Below are volume per atom and density of 8 crystals that contain nickel. The values come from MACE-MPA-0 calculations run in MACE 0.3.16. The mean atomic mass column comes from the chemical formula, not from the calculations.

```json
[
  {"crystal": "MnNiP (P-62m)", "volume per atom (Å³)": 11.3, "mean atomic mass (u)": 48.2, "density (g/cm³)": 7.05},
  {"crystal": "ErNi2B2C (I4/mmm)", "volume per atom (Å³)": 10.7, "mean atomic mass (u)": 53.0, "density (g/cm³)": 8.21},
  {"crystal": "FeNi3 (Pmmn)", "volume per atom (Å³)": 11.1, "mean atomic mass (u)": 58.0, "density (g/cm³)": 8.65},
  {"crystal": "Al2Ni5Pt (R-3m)", "volume per atom (Å³)": 12.1, "mean atomic mass (u)": 67.8, "density (g/cm³)": 9.31},
  {"crystal": "Al3NiPtRh (P4mm)", "volume per atom (Å³)": 13.4, "mean atomic mass (u)": 72.9, "density (g/cm³)": 9.07},
  {"crystal": "Ni3PtSiGe3 (Pm)", "volume per atom (Å³)": 14.1, "mean atomic mass (u)": 77.1, "density (g/cm³)": 9.05},
  {"crystal": "BaNi2SbAs (I4mm)", "volume per atom (Å³)": 22.0, "mean atomic mass (u)": 90.3, "density (g/cm³)": 6.82},
  {"crystal": "InNiAg (P6_3/mmc)", "volume per atom (Å³)": 17.1, "mean atomic mass (u)": 93.8, "density (g/cm³)": 9.10}
]
```

Crystals with a larger volume per atom mostly have a higher mean atomic mass as well. The tendency does not hold for MnNiP and ErNi2B2C. Despite a larger volume per atom (11.3 Å³ against 10.7 Å³), MnNiP has a lower mean atomic mass, 48.2 u against 53.0 u. Volume per atom is largest for BaNi2SbAs, at 22.0 Å³, and smallest for ErNi2B2C, at 10.7 Å³.